# Summary of distance to the site's neighbours and change in volume per atom for point defects in crystals that contain tellurium

For 14 point defects in crystals that contain tellurium, the distance to the site's neighbours and change in volume per atom were calculated in UPET with PET-OMAD-S, and the table collects the results.

| crystal | crystal structure | defect | mean distance to neighbours (Å) | change in volume (%) |
|---|---|---|---|---|
| GeSnTeSe | R3m | 14.3% I | 3.15 | 2.143 |
| Cu2TeSe | P3m1 | 11.1% Cl | 2.58 | 0.311 |
| CdCu2GeTe4 | I-42m | 5% Bi | 2.69 | 0.302 |
| TlAgTe | Pnma | Bi-doped, cell of 24 atoms | 2.89 | 0.089 |
| Sn4PbTe4S | I4/mmm | 25% Sb | 3.09 | -0.234 |
| CdCu2SnTe2S2 | Fmm2 | 12.5% Ga | 2.51 | -0.381 |
| ZnHg2Te3 | Cm | Sb-doped, cell of 24 atoms | 2.65 | -0.415 |
| Cd4HgTe5 | I-4 | Ga-doped, cell of 30 atoms | 2.66 | -0.694 |
| Zn2Be3Cd2Te7 | R3m | 4.76% As | 2.34 | -1.146 |
| Cd3TeSe2 | P3m1 | 12.5% P | 2.48 | -1.334 |
| Tl2BiSbTe4 | P-1 | Cd-doped, cell of 32 atoms | 3.12 | -1.669 |
| IrTeSe | R3 | P-doped, cell of 24 atoms | 2.46 | -2.460 |
| MgCdTeS | R3m | Cu-doped, cell of 28 atoms | 2.42 | -2.795 |
| Cu2GeTeS2 | Imm2 | N-doped, cell of 30 atoms | 1.90 | -3.269 |

A larger distance to the site's neighbours tended to go with a larger change in volume per atom. Cd-doped Tl2BiSbTe4 and Cu2TeSe with 11.1% Cl went against this. Cd-doped Tl2BiSbTe4 had the larger distance to the site's neighbours, 3.12 Å against 2.58 Å, but its change in volume per atom, -1.669 %, was smaller than the 0.311 % of Cu2TeSe with 11.1% Cl.

The mean distance to the site's neighbours was 2.92 Å for the 3 crystals that contain tin, against 2.56 Å for the rest. With almost equal distance to the site's neighbours (3.15 Å for GeSnTeSe with 14.3% I, 3.12 Å for Cd-doped Tl2BiSbTe4), the two differed clearly in change in volume per atom, at 2.143 % and -1.669 %. The smallest distance to the site's neighbours in the table belonged to N-doped Cu2GeTeS2 (1.90 Å), the largest to GeSnTeSe with 14.3% I (3.15 Å).